**Gap between filled and empty levels and maximum atomic spin moment of point defects in crystals that contain lithium**

For 13 point defects in crystals that contain lithium, this entry gives gap between filled and empty levels and maximum atomic spin moment as obtained from PBEsol calculations in Quantum ESPRESSO 7.5.

```
crystal    crystal structure                                                                        defect  gap between filled and empty levels (eV)  max. spin moment of an atom (μB)
LiInO2              I4_1/amd  Li-on-In antisite, +1.2% biaxial strain in the (001) plane, cell of 32 atoms                                      0.00                              0.21
LiAlSn2O6                 R3                                    Sn vacancy (site 1 of 2), cell of 39 atoms                                      0.00                              0.52
Li2BiAsO6                 R3                                                    Si-doped, cell of 40 atoms                                      0.00                              0.14
KLiSnN2                P-4m2                                                    Ga-doped, cell of 30 atoms                                      0.00                              0.13
Li7NbO6                   R3                                             Nb interstitial, cell of 29 atoms                                      0.00                              0.37
Na3LiS4                 P3m1                                                                       12.5% N                                      0.00                              0.42
LiCrO2                  R-3m                                                     P-doped, cell of 28 atoms                                      0.00                              2.35
LiBr               rock salt                                                    Te-doped, cell of 32 atoms                                      0.00                              0.36
LiMnRhO4                Imma                                                  Mn vacancy, cell of 27 atoms                                      0.04                              2.46
LiBrO4                     –                                             Se-doped, sheet, cell of 24 atoms                                      0.17                              0.18
Li2NbSbO6                 R3                                                  Nb vacancy, cell of 39 atoms                                      0.20                              0.57
LiNbO3                   R-3                                                     F-doped, cell of 40 atoms                                      0.27                              0.17
Li2TiGeO5             P4/nmm                                                    Bi-doped, cell of 36 atoms                                      0.37                              0.16
```

The gap between filled and empty levels gives little guide to the maximum atomic spin moment here. The maximum atomic spin moment ranges from 0.13 μB for Ga-doped KLiSnN2 to 2.46 μB for the Mn vacancy in LiMnRhO4.